**Table of density of states near the Fermi level and lattice parameter a for crystals with the zinc-blende structure**

This table holds calculated density of states near the Fermi level and lattice parameter a for 8 crystals with the zinc-blende structure. The calculations used r2SCAN and were run in GPAW. The mean atomic mass in the table is not a result of the calculations. It follows from the formula of each crystal.

```
crystal  DOS within 0.2 eV of the Fermi level (states/eV per atom)  a (Å)  mean atomic mass (u)
NbN                                                           0.67   4.74                 53.46
GaBi                                                          0.05   6.34                139.35
TaN                                                           0.62   4.73                 97.48
TlSe                                                          0.63   6.65                141.68
VN                                                            1.05   4.42                 32.47
TaAs                                                          1.14   5.76                127.94
PtSb                                                          0.66   5.94                158.42
NiAs                                                          0.77   5.24                 66.81
```

In this set, TlSe has the largest lattice parameter a and VN the smallest lattice parameter a, with values of 6.65 Å and 4.42 Å. The mean atomic mass and the lattice parameter a tend to move together in this set: crystals with a higher mean atomic mass usually have a larger lattice parameter a. Against this trend, TaN has a lattice parameter a of 4.73 Å, which is smaller than the 4.74 Å of NbN, although its mean atomic mass of 97.48 u is higher than the 53.46 u of NbN. For the crystals that contain nitrogen, 3 in all, the mean lattice parameter a comes to 4.63 Å, against 5.99 Å for the remaining ones.